# Table of Debye temperature, shear modulus and minimum optical phonon frequency for crystals of space group Cm

Values of Debye temperature, shear modulus and minimum optical phonon frequency are given for 8 crystals of space group Cm. All were calculated with PET-OMat-S in UPET.

| crystal | elastic Debye temperature (K) | shear modulus (GPa) | min. optical phonon at Γ (cm⁻¹) |
|---|---|---|---|
| AlGa5N6 | 665.9 | 114.8 | 145 |
| W5Mo3N8 | 576.7 | 191.6 | 80 |
| Hf3Nb3C2N4 | 540.0 | 145.5 | 78 |
| Hf2NbVN4 | 520.4 | 128.2 | 120 |
| Si3Sn2C3 | 505.6 | 69.6 | 100 |
| NbW2Si5Sn | 505.0 | 126.5 | 113 |
| AlGa4As5 | 328.0 | 38.8 | 67 |
| Cu4AgRh | 282.7 | 38.5 | 115 |

A higher Debye temperature mostly goes with a higher shear modulus in this set. Against the trend, AlGa5N6, although its Debye temperature (665.9 K) is higher than that of Hf3Nb3C2N4 (540.0 K), has a shear modulus of 114.8 GPa, which is lower than the 145.5 GPa of Hf3Nb3C2N4.

Averaged over the 4 crystals that contain nitrogen, the shear modulus is 145.0 GPa. Over the others it is 68.3 GPa. Across the table, the shear modulus ranges from 38.5 GPa for Cu4AgRh to 191.6 GPa for W5Mo3N8.